**Table of maximum gap near the Fermi level and defect formation energy: carbon vacancies**

Calculated values of maximum gap near the Fermi level and defect formation energy follow for 19 carbon vacancies. Method: r2SCAN. Program: VASP 6.6.1.

\begin{tabular}{lrrrr}
\hline
crystal & crystal structure & defect & max. gap near the Fermi level (eV) & defect formation energy (eV) \\
\hline
CO2 & P4\_12\_12 & C vacancy, cell of 23 atoms & 6.1 & 5.188 \\
CaCO3 & R-3c & C vacancy, cell of 29 atoms & 3.6 & 7.030 \\
C & diamond & C vacancy, cell of 53 atoms & 2.2 & 6.432 \\
CaCN2 & R-3m & C vacancy, cell of 51 atoms & 2.0 & 3.379 \\
BaC2S2N2 & C2/c & C vacancy, cell of 27 atoms & 1.8 & 1.937 \\
Si5SnC6 & P31m & C vacancy (site 2 of 3), cell of 35 atoms & 1.6 & 5.462 \\
CsCuC2 & P4\_2/mmc & C vacancy, cell of 31 atoms & 1.5 & 3.826 \\
SiC & P6\_3mc & C vacancy (site 1 of 3), cell of 47 atoms & 1.1 & 4.091 \\
Si4SnC5 & Cm & C vacancy (site 3 of 5), cell of 29 atoms & 1.0 & 2.090 \\
Cs2PtC2 & P-3m1 & C vacancy, cell of 29 atoms & 0.9 & 4.104 \\
SrC2 & C2/c & C vacancy, cell of 23 atoms & 0.7 & 2.887 \\
TiSiC2 & P3m1 & C vacancy (site 2 of 6), cell of 35 atoms & 0.6 & 1.509 \\
ZrSiC2 & P3m1 & C vacancy (next to 1 Si and 3 Zr), cell of 31 atoms & 0.6 & 1.469 \\
TiSi4C5 & Cm & C vacancy (site 4 of 5), cell of 29 atoms & 0.6 & 3.144 \\
B4C & R-3m & C vacancy (2-fold site), cell of 59 atoms & 0.5 & 0.347 \\
HfSiC2 & P3m1 & C vacancy (next to 1 Hf and 3 Si), cell of 31 atoms & 0.4 & 2.341 \\
Na2PtC2 & P-3m1 & C vacancy, cell of 29 atoms & 0.4 & 4.066 \\
Si5C3 & P-43m & C vacancy, cell of 31 atoms & 0.2 & -0.227 \\
HgSnCO & R3m & C vacancy, cell of 63 atoms & 0.2 & 0.308 \\
\hline
\end{tabular}

As a rule, though with exceptions, a crystal with a larger maximum gap near the Fermi level here also has a higher defect formation energy. One exception: the C vacancy in BaC2S2N2 has a larger maximum gap near the Fermi level than the C vacancy in Na2PtC2, 1.8 eV against 0.4 eV, but a lower defect formation energy, 1.937 eV against 4.066 eV. Mean maximum gap near the Fermi level: 3.3 eV for the 3 crystals that contain oxygen, 1.0 eV for the rest.